**Point defects in crystals that contain bismuth: maximum shift of a host atom and maximum gap near the Fermi level**

Using GPAW 26.7.0 at the PBE+D3(BJ) level, we obtained the maximum shift of a host atom and maximum gap near the Fermi level of 10 point defects in crystals that contain bismuth, as listed below.

```
crystal	crystal structure	defect	max. shift of a host atom (Å)	max. gap near the Fermi level (eV)
BiSbS3	Cm	S vacancy (next to 2 Sb), cell of 29 atoms	0.1	0.3
BiSI	Pnma	Bi-on-S antisite, cell of 24 atoms	0.3	0.7
CuBiSCl2	Cmcm	S interstitial, cell of 31 atoms	1.1	0.9
Bi2Te3	R-3m	Bi vacancy, +1% biaxial strain in the (0001) plane, cell of 34 atoms	0.1	0.5
Bi6TeSe5	P3m1	Se-on-Bi antisite (site 1 of 6), cell of 36 atoms	0.1	0.2
Bi4Se3	R-3m	Bi vacancy (next to 6 Se), cell of 27 atoms	0.2	0.3
Bi5SbTe6	P3m1	Bi vacancy (site 2 of 5), cell of 35 atoms	0.2	0.2
BiSeI	Pnma	Se interstitial, cell of 25 atoms	0.7	0.9
BiF5	I4/m	H interstitial, cell of 25 atoms	0.4	3.5
Bi3Te2Se	P3m1	Bi vacancy (site 4 of 6), cell of 35 atoms	0.2	0.3
```

Separating the 4 crystals that contain tellurium from the rest gives mean maximum shifts of a host atom of 0.2 Å and 0.5 Å, respectively. With few exceptions, the maximum shift of a host atom is larger where the maximum gap near the Fermi level is larger. One departure from this trend involves the Bi vacancy in Bi2Te3 and the Bi vacancy in Bi5SbTe6: although the maximum gap near the Fermi level of the Bi vacancy in Bi2Te3 is larger (0.5 eV versus 0.2 eV), its maximum shift of a host atom, 0.1 Å, is smaller than that of the Bi vacancy in Bi5SbTe6, 0.2 Å.